Calculated band gap and energy above the bulk of sheets that contain sulfur

I used CP2K with LDA to calculate the band gap and energy above the bulk for 18 sheets that contain sulfur. The table gives the values I obtained.

```
crystal             form  band gap (eV)  energy above the bulk (J/m²)
MoTeS           2 layers           0.00                         0.497
PbSnS2      single layer           1.25                         0.445
MnBi2Te2S2      2 layers           0.00                         0.440
TiMoS4          2 layers           0.00                         0.431
MoSnS4          2 layers           0.00                         0.430
VS2             2 layers           0.00                         0.386
MoS2            2 layers           1.12                         0.377
Mo3SeS5     single layer           1.84                         0.348
MoSO            2 layers           0.00                         0.333
TiSeS           4 layers           0.00                         0.310
AlBiS3          2 layers           0.19                         0.291
Mo3Se2S4        2 layers           1.15                         0.290
FeS         single layer           0.00                         0.275
ZrSnS4          3 layers           0.00                         0.271
TiSn4S10        2 layers           0.49                         0.258
GaTlSeS         4 layers           0.00                         0.198
InS         single layer           1.90                         0.180
CrSBr           2 layers           0.20                         0.159
```

I found the highest energy above the bulk for MoTeS, at 0.497 J/m², while the lowest belongs to CrSBr, at 0.159 J/m². I also checked whether the energy above the bulk depends on the band gap, but the values in the table show no clear link. If I only take the 7 crystals that contain molybdenum, the mean energy above the bulk is 0.387 J/m². The other crystals give a mean of 0.292 J/m².